## Calculated elastic constant C11 and minimum optical phonon frequency for crystals of space group P-43m that contain tin

Calculated elastic constant C11 and minimum optical phonon frequency for 14 crystals of space group P-43m that contain tin are tabulated here. Method: MACE-MPA-0, program: MACE.

| crystal | C11 (GPa) | min. optical phonon at Γ (cm⁻¹) |
|---|---|---|
| In7Au4Sn | 78.7 | 49.37 |
| Sn3P4 | 67.1 | 82.44 |
| Si3SnC4 | 279.6 | 187.28 |
| In7Ag4Sn | 60.1 | 48.95 |
| Sn5C3 | 129.6 | 89.09 |
| Hf4GeSn3 | 48.3 | -39.15 |
| Ge7Sn | 95.1 | 65.04 |
| Si7Sn | 121.8 | 105.28 |
| GeSn4C3 | 134.7 | 94.55 |
| Zr3Ge4Sn | 58.5 | 28.93 |
| Si3Sn5 | 78.2 | 52.40 |
| GeSn3Pb4 | 37.0 | 21.72 |
| SnC7 | 317.0 | 235.75 |
| In7Cu4Sn | 84.4 | 52.70 |

The elastic constant C11 and the minimum optical phonon frequency tend to rise together, with some exceptions. The comparison between In7Au4Sn and Sn3P4 breaks the pattern. The elastic constant C11 is 78.7 GPa for In7Au4Sn and 67.1 GPa for Sn3P4, but the minimum optical phonon frequency of In7Au4Sn, 49.37 cm⁻¹, is lower than the 82.44 cm⁻¹ found for Sn3P4. Crystals that contain carbon, 4 in all, show a mean elastic constant C11 of 215.2 GPa. For the others the mean is 72.9 GPa.

Any frequency listed below zero is imaginary, which means this form of the structure is not stable.